## Table of band gaps for crystals of space group P2_1/c

This table gives calculated band gaps for 9 crystals of space group P2_1/c. The method is LDA, and the calculations were done in GPAW. The structures come from an earlier relaxation with PBEsol. No calculation lies behind the mean atomic mass. It follows directly from the formula.

| crystal | band gap (eV) | mean atomic mass (u) |
|---|---|---|
| LiScN2Cl2 | 0.00 | 25.1 |
| FeSbTe | 0.40 | 101.7 |
| CsGaSe3 | 1.51 | 87.9 |
| FeSbS | 0.54 | 69.9 |
| TiNbS4 | 0.00 | 44.8 |
| TiO2 | 2.18 | 26.6 |
| IrBi2 | 0.00 | 203.4 |
| SnSiO4 | 1.86 | 35.1 |
| PtSeS | 0.90 | 102.0 |

Sorted by band gap, the crystals show no orderly pattern in their mean atomic masses.